Calculated density of states near the Fermi level and formation energy of crystals that contain germanium

The table lists the density of states near the Fermi level and formation energy of 12 crystals that contain germanium, calculated with PBEsol in VASP 6.6.1.

```json
[
  {"crystal": "La6ZnGeC2 (P4/mmm)", "DOS within 0.2 eV of the Fermi level (states/eV per atom)": 0.97, "formation energy (eV/atom)": -0.199},
  {"crystal": "Ni3Pd3Si2Ge (Pm)", "DOS within 0.2 eV of the Fermi level (states/eV per atom)": 0.25, "formation energy (eV/atom)": -0.601},
  {"crystal": "V6GePb (P-6m2)", "DOS within 0.2 eV of the Fermi level (states/eV per atom)": 1.27, "formation energy (eV/atom)": 0.028},
  {"crystal": "Pd4PtGe (P-6m2)", "DOS within 0.2 eV of the Fermi level (states/eV per atom)": 0.81, "formation energy (eV/atom)": -0.210},
  {"crystal": "La2CdAu4Ge (R-3m)", "DOS within 0.2 eV of the Fermi level (states/eV per atom)": 0.46, "formation energy (eV/atom)": -0.602},
  {"crystal": "FeGe2Te2Se (P3m1)", "DOS within 0.2 eV of the Fermi level (states/eV per atom)": 0.95, "formation energy (eV/atom)": 0.032},
  {"crystal": "Al2Ga2PdGe (R3m)", "DOS within 0.2 eV of the Fermi level (states/eV per atom)": 0.31, "formation energy (eV/atom)": -0.262},
  {"crystal": "Co2Pd2SiGe (P3m1)", "DOS within 0.2 eV of the Fermi level (states/eV per atom)": 0.65, "formation energy (eV/atom)": -0.339},
  {"crystal": "NiGe (NiAs type)", "DOS within 0.2 eV of the Fermi level (states/eV per atom)": 0.48, "formation energy (eV/atom)": -0.336},
  {"crystal": "IrRuGe (P6_3/mmc)", "DOS within 0.2 eV of the Fermi level (states/eV per atom)": 0.68, "formation energy (eV/atom)": 0.013},
  {"crystal": "Ni3IrSi2Ge2 (Pm)", "DOS within 0.2 eV of the Fermi level (states/eV per atom)": 0.28, "formation energy (eV/atom)": -0.500},
  {"crystal": "ZrCoGe2 (P4/nmm)", "DOS within 0.2 eV of the Fermi level (states/eV per atom)": 0.54, "formation energy (eV/atom)": -0.630}
]
```

A higher density of states near the Fermi level tended to go with a higher formation energy. ZrCoGe2 and Al2Ga2PdGe went against this tendency. ZrCoGe2 had the higher density of states near the Fermi level (0.54 states/eV per atom against 0.31 states/eV per atom), yet its formation energy (−0.630 eV/atom) was lower than that of Al2Ga2PdGe (−0.262 eV/atom).